### Table of computed formation energy, density and volume per atom for crystals of four elements

This table gives calculated values of the formation energy, density and volume per atom for 15 crystals of four elements. The calculations used PBE and were carried out in the unnamed code.

```
crystal	structure	formation energy (eV/atom)	density (g/cm³)	volume per atom (Å³)
SiGe2Sn3N8	Cm	0.122	6.535	11.645
Al2Tl2CoAu	R-3m	-0.026	9.179	21.668
CoCuSbP	P3m1	-0.082	7.133	16.017
AlIn4Sb3As2	R3m	-0.155	5.129	32.422
Hg6TeSe4S	P3m1	-0.178	7.486	31.038
Ga3InSb2P2	R3m	-0.208	4.890	26.718
Al4AsPSe3	P-6m2	-0.272	3.752	22.162
Sr6TeCN2	P4/mmm	-0.344	4.370	26.348
Al3Ga2Sb2N3	R3m	-0.393	4.881	17.211
ZrHfCN	P1	-1.212	9.899	12.402
Cs2Cd2I3Cl3	P-4m2	-1.257	4.343	37.381
Hf4TeSe2S5	Cm	-1.404	6.391	25.110
V2MnNiO7	C2	-1.903	4.036	12.249
Zr2GeSnO8	I-42m	-2.448	6.170	11.253
Ba3Nb2SnO9	Cmmm	-2.595	6.701	14.215
```

Within this table, the volume per atom and the density show no clear relation to each other. The relation used here is that density equals mean atomic mass over volume per atom. A mass in u divided by a volume in Å³ is converted to g/cm³ by the factor 1.6605.

On average, the volume per atom is 12.371 Å³ for the 3 crystals that contain tin and 23.394 Å³ for the others. Among the crystals in the table, Cs2Cd2I3Cl3 has the largest volume per atom, at 37.381 Å³, and Zr2GeSnO8 has the smallest volume per atom, at 11.253 Å³.